# Computed values: maximum gap near the Fermi level, maximum atomic spin moment and outward shift of the neighbours of point defects in crystals that contain oxygen

Below are 11 point defects in crystals that contain oxygen. For each, the maximum gap near the Fermi level, maximum atomic spin moment and outward shift of the neighbours were calculated. The calculations used PBE in the unnamed code.

```json
[
  {"crystal": "Sc2P3H3O9", "crystal structure": "P6_3/m", "defect": "Sc vacancy, cell of 33 atoms", "max. gap near the Fermi level (eV)": 4.2, "max. spin moment of an atom (μB)": 0.370, "mean outward shift of neighbours (Å)": 0.42},
  {"crystal": "BaBe3O4", "crystal structure": "P-62c", "defect": "Be vacancy (4-fold site), cell of 63 atoms", "max. gap near the Fermi level (eV)": 4.2, "max. spin moment of an atom (μB)": 0.236, "mean outward shift of neighbours (Å)": 0.29},
  {"crystal": "HfGeO4", "crystal structure": "I4_1/a", "defect": "Ge vacancy, cell of 23 atoms", "max. gap near the Fermi level (eV)": 3.4, "max. spin moment of an atom (μB)": 0.647, "mean outward shift of neighbours (Å)": 0.19},
  {"crystal": "ScInO3", "crystal structure": "R32", "defect": "Sc vacancy, cell of 39 atoms", "max. gap near the Fermi level (eV)": 2.7, "max. spin moment of an atom (μB)": 0.430, "mean outward shift of neighbours (Å)": 0.23},
  {"crystal": "Li2TaNbO6", "crystal structure": "R3", "defect": "Ta vacancy, cell of 39 atoms", "max. gap near the Fermi level (eV)": 2.2, "max. spin moment of an atom (μB)": 0.849, "mean outward shift of neighbours (Å)": 0.31},
  {"crystal": "Hf2SiSnO8", "crystal structure": "I-4m2", "defect": "Si vacancy, cell of 47 atoms", "max. gap near the Fermi level (eV)": 2.1, "max. spin moment of an atom (μB)": 0.672, "mean outward shift of neighbours (Å)": 0.37},
  {"crystal": "MgZnO2", "crystal structure": "Cmmm", "defect": "Mg vacancy, cell of 31 atoms", "max. gap near the Fermi level (eV)": 1.9, "max. spin moment of an atom (μB)": 0.312, "mean outward shift of neighbours (Å)": 0.23},
  {"crystal": "ZnAlInO4", "crystal structure": "R3m", "defect": "Zn vacancy, cell of 48 atoms", "max. gap near the Fermi level (eV)": 1.8, "max. spin moment of an atom (μB)": 0.271, "mean outward shift of neighbours (Å)": 0.14},
  {"crystal": "ZnCr2O4", "crystal structure": "I4_1/amd", "defect": "Zn vacancy, cell of 27 atoms", "max. gap near the Fermi level (eV)": 1.4, "max. spin moment of an atom (μB)": 2.217, "mean outward shift of neighbours (Å)": 0.10},
  {"crystal": "Li2CuWMoO8", "crystal structure": "P1", "defect": "Cu-on-Li antisite (site 2 of 2), cell of 26 atoms", "max. gap near the Fermi level (eV)": 1.1, "max. spin moment of an atom (μB)": 0.455, "mean outward shift of neighbours (Å)": -0.03},
  {"crystal": "MnSnO3", "crystal structure": "R-3", "defect": "Sn-on-Mn antisite, cell of 40 atoms", "max. gap near the Fermi level (eV)": 0.9, "max. spin moment of an atom (μB)": 4.052, "mean outward shift of neighbours (Å)": 0.11}
]
```

In outward shift of the neighbours, the Sc vacancy in Sc2P3H3O9 leads the table with 0.42 Å. The Cu-on-Li antisite in Li2CuWMoO8 comes last with -0.03 Å. Where the maximum gap near the Fermi level is larger, the outward shift of the neighbours is mostly larger too. The Ge vacancy in HfGeO4 and the Si vacancy in Hf2SiSnO8 break the tendency. With 3.4 eV, the maximum gap near the Fermi level of the Ge vacancy in HfGeO4 is larger than the 2.1 eV of the Si vacancy in Hf2SiSnO8. Its outward shift of the neighbours, 0.19 Å, is smaller than the 0.37 Å of the Si vacancy in Hf2SiSnO8.